Computed density, maximum zone-centre phonon frequency without LO shift, lattice parameter a and minimum optical phonon frequency for a set of crystals with the cubic Laves structure

The following table holds the density, maximum zone-centre phonon frequency without LO shift, lattice parameter a and minimum optical phonon frequency of 19 crystals with the cubic Laves structure. The values come from calculations in VASP with PBEsol.

| crystal | density (g/cm³) | max. phonon at Γ, no LO shift (cm⁻¹) | a (Å) | min. optical phonon at Γ (cm⁻¹) |
|---|---|---|---|---|
| ZrAl2 | 4.63 | 482.37 | 7.47 | 160.37 |
| Cu2Pt | 14.33 | 394.16 | 6.69 | 56.63 |
| TaCo2 | 13.57 | 373.75 | 6.64 | -63.64 |
| TiMo2 | 8.05 | 373.41 | 7.34 | 157.75 |
| ZrFe2 | 8.14 | 345.91 | 6.92 | 166.16 |
| NbZn2 | 8.56 | 340.51 | 7.03 | 104.66 |
| HfCo2 | 12.75 | 326.74 | 6.76 | 109.26 |
| LuFe2 | 11.05 | 294.80 | 7.01 | 142.55 |
| HfZn2 | 10.87 | 287.38 | 7.23 | 91.31 |
| HfIr2 | 19.07 | 272.27 | 7.32 | -88.76 |
| NbOs2 | 16.70 | 263.63 | 7.22 | -80.99 |
| ZrIr2 | 15.91 | 260.92 | 7.35 | -81.88 |
| CaGa2 | 4.98 | 226.96 | 7.82 | 96.36 |
| HfHg2 | 15.37 | 219.23 | 7.94 | -63.80 |
| ScSn2 | 6.20 | 214.92 | 8.46 | -66.08 |
| LaPt2 | 15.14 | 207.91 | 7.74 | 59.01 |
| LaIr2 | 15.59 | 202.00 | 7.64 | 57.28 |
| NaZn2 | 4.74 | 200.72 | 7.55 | 105.10 |
| SrZn2 | 5.60 | 133.98 | 8.03 | 76.64 |

Ordering the crystals by minimum optical phonon frequency shows that the density is generally lower where the minimum optical phonon frequency is higher. Compared with ScSn2, HfCo2 has a higher minimum optical phonon frequency (109.26 cm⁻¹ against -66.08 cm⁻¹) but a density that is higher (12.75 g/cm³ against 6.20 g/cm³). This pair runs against the tendency. Averaged over the 3 crystals that contain iridium, the minimum optical phonon frequency is -37.79 cm⁻¹. For the remaining crystals it is 65.71 cm⁻¹.

Phonon frequencies below zero in this table are imaginary frequencies written with a negative sign. They indicate that this form of the structure is not stable.